# Results for crystals of space group P2_1 that contain nickel: density, density of states near the Fermi level and lattice parameter c

For 6 crystals of space group P2_1 that contain nickel we compute the density, density of states near the Fermi level and lattice parameter c with r2SCAN in VASP. The table gives the values.

```
crystal   density (g/cm³)  DOS within 0.2 eV of the Fermi level (states/eV per atom)  c (Å)
NiRuSiGe              8.5                                                       0.20  4.710
NiPdSi2               7.2                                                       0.27  4.656
Ni2SiGe               7.6                                                       0.33  4.618
CoNiSi2               6.7                                                       0.39  4.419
InNi2Sb               9.0                                                       0.41  5.240
Al2CoNi               6.0                                                       0.73  4.569
```

The table shows a tendency for the density to increase with the lattice parameter c. A case that does not fit is the comparison of NiPdSi2 (lattice parameter c 4.656 Å, density 7.2 g/cm³) with Ni2SiGe (lattice parameter c 4.618 Å, density 7.6 g/cm³), where the larger lattice parameter c is accompanied by a lower density. InNi2Sb has the largest lattice parameter c in the table (5.240 Å), and CoNiSi2 has the smallest lattice parameter c (4.419 Å).